This table reports calculated mean nearest-neighbour distance, ionisation energy, electron affinity and band gap for 16 films that contain tellurium. The calculations used r2SCAN in the unnamed plane-wave code.

```json
[
  {"crystal": "Mg2TeSe(11-20)", "crystal structure": "–", "film": "8 Å, Te at the surface", "mean nearest-neighbour distance (Å)": 2.60, "ionisation energy (eV)": 6.3, "electron affinity (eV)": 3.03, "band gap (eV)": 3.3},
  {"crystal": "Cs2TeCl6(111)", "crystal structure": "Fm-3m", "film": "18.1 Å", "mean nearest-neighbour distance (Å)": 2.81, "ionisation energy (eV)": 6.2, "electron affinity (eV)": 3.28, "band gap (eV)": 2.9},
  {"crystal": "Zn5Te4Se(11-20)", "crystal structure": "R3m", "film": "8.5 Å", "mean nearest-neighbour distance (Å)": 2.54, "ionisation energy (eV)": 5.5, "electron affinity (eV)": 3.31, "band gap (eV)": 2.2},
  {"crystal": "Zn4CdTeSe4(100)", "crystal structure": "Imm2", "film": "8.2 Å", "mean nearest-neighbour distance (Å)": 2.45, "ionisation energy (eV)": 5.7, "electron affinity (eV)": 3.67, "band gap (eV)": 2.0},
  {"crystal": "Mg2CdHgTe4(11-20)", "crystal structure": "P3m1", "film": "9.2 Å", "mean nearest-neighbour distance (Å)": 2.76, "ionisation energy (eV)": 5.7, "electron affinity (eV)": 3.70, "band gap (eV)": 2.0},
  {"crystal": "Cd5TeSeS3(11-20)", "crystal structure": "R3m", "film": "6.4 Å", "mean nearest-neighbour distance (Å)": 2.54, "ionisation energy (eV)": 5.9, "electron affinity (eV)": 3.91, "band gap (eV)": 2.0},
  {"crystal": "LaBiTeO2(100)", "crystal structure": "I4mm", "film": "4.0 Å", "mean nearest-neighbour distance (Å)": 2.35, "ionisation energy (eV)": 4.6, "electron affinity (eV)": 2.67, "band gap (eV)": 1.9},
  {"crystal": "Zn2CdTe3(100)", "crystal structure": "I-4m2", "film": "6.6 Å", "mean nearest-neighbour distance (Å)": 2.65, "ionisation energy (eV)": 5.4, "electron affinity (eV)": 3.53, "band gap (eV)": 1.9},
  {"crystal": "MgZnHgTe3(11-20)", "crystal structure": "P3m1", "film": "9.0 Å", "mean nearest-neighbour distance (Å)": 2.69, "ionisation energy (eV)": 5.5, "electron affinity (eV)": 3.76, "band gap (eV)": 1.8},
  {"crystal": "In2GeTe(110)", "crystal structure": "I-42d", "film": "4.5 Å", "mean nearest-neighbour distance (Å)": 2.68, "ionisation energy (eV)": 5.2, "electron affinity (eV)": 3.68, "band gap (eV)": 1.5},
  {"crystal": "ZnInAsTe(11-20)", "crystal structure": "R3m", "film": "8.6 Å", "mean nearest-neighbour distance (Å)": 2.52, "ionisation energy (eV)": 5.3, "electron affinity (eV)": 3.88, "band gap (eV)": 1.4},
  {"crystal": "Sc2Ge2Te4Se(010)", "crystal structure": "Cm", "film": "11.5 Å", "mean nearest-neighbour distance (Å)": 2.71, "ionisation energy (eV)": 5.1, "electron affinity (eV)": 3.78, "band gap (eV)": 1.3},
  {"crystal": "CdHgTeS(11-20)", "crystal structure": "R3m", "film": "8.7 Å", "mean nearest-neighbour distance (Å)": 2.56, "ionisation energy (eV)": 5.6, "electron affinity (eV)": 4.33, "band gap (eV)": 1.3},
  {"crystal": "BaMo3Te3(0001)", "crystal structure": "P6_3/m", "film": "4.6 Å", "mean nearest-neighbour distance (Å)": 2.74, "ionisation energy (eV)": 4.8, "electron affinity (eV)": 3.67, "band gap (eV)": 1.1},
  {"crystal": "Hg3TeS2(11-20)", "crystal structure": "P3m1", "film": "8.8 Å", "mean nearest-neighbour distance (Å)": 2.54, "ionisation energy (eV)": 5.5, "electron affinity (eV)": 4.51, "band gap (eV)": 1.0},
  {"crystal": "PbTe(11-20)", "crystal structure": "NiAs type", "film": "9.0 Å", "mean nearest-neighbour distance (Å)": 3.07, "ionisation energy (eV)": 4.7, "electron affinity (eV)": 3.79, "band gap (eV)": 0.9}
]
```

Among the entries, the highest ionisation energy belongs to Mg2TeSe(11-20), at 6.3 eV, and the lowest to LaBiTeO2(100), at 4.6 eV. Across the table, band gap and ionisation energy tend to increase together: crystals with a larger band gap mostly have a higher ionisation energy. LaBiTeO2(100) and Hg3TeS2(11-20) run counter to this trend. The band gap is 1.9 eV for LaBiTeO2(100) and 1.0 eV for Hg3TeS2(11-20), whereas the ionisation energy is 4.6 eV and 5.5 eV, so that the ionisation energy of LaBiTeO2(100) is lower despite its larger band gap. Another exception is found in Zn2CdTe3(100) relative to CdHgTeS(11-20): the band gap is larger for Zn2CdTe3(100) (1.9 eV versus 1.3 eV), whereas the ionisation energy is lower for Zn2CdTe3(100) (5.4 eV versus 5.6 eV). The 3 crystals that contain magnesium have a mean ionisation energy of 5.8 eV, the others one of 5.3 eV.